Calculated minimum direct gaps of crystals of space group P-42m

The table below holds 7 crystals of space group P-42m. Its columns give the minimum direct gaps. The values come from calculations with PBE in GPAW 26.7.0. The geometries come from an earlier relaxation with PBEsol. Mean atomic mass needs no calculation of the crystal. The formula fixes it.

| crystal | minimum direct gap (eV) | mean atomic mass (u) |
|---|---|---|
| ZrHf2TiS8 | 0.66 | 62.71 |
| HfSn3O8 | 1.84 | 55.22 |
| ZrHf2TiO8 | 3.47 | 52.01 |
| HfTi3O8 | 2.58 | 37.51 |
| YAlGa2N4 | 2.32 | 38.92 |
| Cu8SO3 | 0.73 | 49.04 |
| ZrHf2TiSe8 | 0.29 | 93.99 |

A larger minimum direct gap usually means a lower mean atomic mass in this table. The link is a tendency, not an exact one. ZrHf2TiO8 and YAlGa2N4 do not fit the tendency. ZrHf2TiO8 has a larger minimum direct gap (3.47 eV, against 2.32 eV for YAlGa2N4). Its mean atomic mass is higher all the same (52.01 u, against 38.92 u). The largest minimum direct gap in the table is that of ZrHf2TiO8. The smallest is that of ZrHf2TiSe8.